The table below lists the calculated work function and density of states near the Fermi level of 11 films with (110) faces. All values were obtained with HSE06 in the unnamed plane-wave code. The crystal structures used here had been relaxed beforehand with a different method, PBEsol.

```json
[
  {"crystal": "FeSi(110)", "crystal structure": "–", "film": "14 Å, Fe at the surface", "work function (eV)": 5.0, "DOS within 0.2 eV of the Fermi level (states/eV per atom)": 0.20},
  {"crystal": "V3PtRu2(110)", "crystal structure": "–", "film": "13 Å, Pt at the surface", "work function (eV)": 4.8, "DOS within 0.2 eV of the Fermi level (states/eV per atom)": 0.63},
  {"crystal": "Ta10CoNiMo8(110)", "crystal structure": "–", "film": "9 Å, Ni at the surface", "work function (eV)": 4.8, "DOS within 0.2 eV of the Fermi level (states/eV per atom)": 0.56},
  {"crystal": "Al2GaCo3(110)", "crystal structure": "P4/mmm", "film": "6.0 Å", "work function (eV)": 4.7, "DOS within 0.2 eV of the Fermi level (states/eV per atom)": 0.37},
  {"crystal": "VRu(110)", "crystal structure": "–", "film": "13 Å, Ru at the surface", "work function (eV)": 4.6, "DOS within 0.2 eV of the Fermi level (states/eV per atom)": 0.92},
  {"crystal": "Nb2Au3(110)", "crystal structure": "I4/mmm", "film": "6.1 Å", "work function (eV)": 4.4, "DOS within 0.2 eV of the Fermi level (states/eV per atom)": 0.58},
  {"crystal": "Ti7Ru14Si5Ge2(110)", "crystal structure": "–", "film": "15 Å, Ge at the surface", "work function (eV)": 4.2, "DOS within 0.2 eV of the Fermi level (states/eV per atom)": 0.19},
  {"crystal": "ZnAl5Pd6(110)", "crystal structure": "–", "film": "10 Å, Zn at the surface", "work function (eV)": 4.2, "DOS within 0.2 eV of the Fermi level (states/eV per atom)": 0.24},
  {"crystal": "Ti10Ta5Bi3As2(110)", "crystal structure": "–", "film": "12 Å, As at the surface", "work function (eV)": 4.1, "DOS within 0.2 eV of the Fermi level (states/eV per atom)": 0.56},
  {"crystal": "Ti10Ta5Bi3P2(110)", "crystal structure": "–", "film": "12 Å, P at the surface", "work function (eV)": 4.0, "DOS within 0.2 eV of the Fermi level (states/eV per atom)": 0.57},
  {"crystal": "BaZnPdSb2(110)", "crystal structure": "P4/nmm", "film": "7.1 Å", "work function (eV)": 3.9, "DOS within 0.2 eV of the Fermi level (states/eV per atom)": 0.31}
]
```

No clear connection between the work function and the density of states near the Fermi level emerges from these values. The values of the density of states near the Fermi level span from 0.19 states/eV per atom, found for Ti7Ru14Si5Ge2(110), to 0.92 states/eV per atom, found for VRu(110).